Computed density, maximum zone-centre phonon frequency without LO shift, elastic constant C44 and formation energy for a set of crystals that contain tin

Listed below are 13 crystals that contain tin together with their density, maximum zone-centre phonon frequency without LO shift, elastic constant C44 and formation energy, as calculated with PET-OMAD-S in UPET.

```
crystal             density (g/cm³)  max. phonon at Γ, no LO shift (cm⁻¹)  C44 (GPa)  formation energy (eV/atom)
Y3Mg2Sn (P-3m1)               4.675                                 226.9         22                     -0.3777
Si2Ge3Sn3 (P3m1)              4.998                                 363.7         23                      0.0832
KLaSn2Se6 (P4/mmm)            5.081                                 182.3          6                     -0.7127
Sn4TeS3 (R-3m)                5.729                                 217.3         45                     -0.4072
CdSnSb2 (R3m)                 5.752                                 186.1         14                      0.0390
Ge2SnC (P-6m2)                5.974                                 660.9         46                      0.4465
Ge4SnPb (I-4m2)               6.184                                 234.3         28                      0.1329
GeSn4Te5 (I4)                 6.558                                 115.8          7                     -0.2502
ZrSn3Te8 (R-3m)               6.613                                 181.8         11                     -0.2640
ScInSn2 (Heusler)             6.702                                 102.1          9                     -0.1087
Ge2SnPb2C (I-4m2)             7.393                                 401.9         25                      0.7028
InAgSn (P3m1)                 8.353                                 137.6         22                      0.0238
Pt6Si2Sn (P-62m)             16.078                                 372.0         75                     -0.4989
```

Of the crystals in the table, Pt6Si2Sn has the highest elastic constant C44, at 75 GPa, and KLaSn2Se6 the lowest, at 6 GPa. As a rule, crystals with a higher maximum zone-centre phonon frequency without LO shift also tend to have a higher elastic constant C44, though the tendency is not strict. The tendency breaks down for Si2Ge3Sn3 and Sn4TeS3: Si2Ge3Sn3 has the higher maximum zone-centre phonon frequency without LO shift of the two (363.7 cm⁻¹ against 217.3 cm⁻¹), yet its elastic constant C44 (23 GPa) is lower than that of Sn4TeS3 (45 GPa).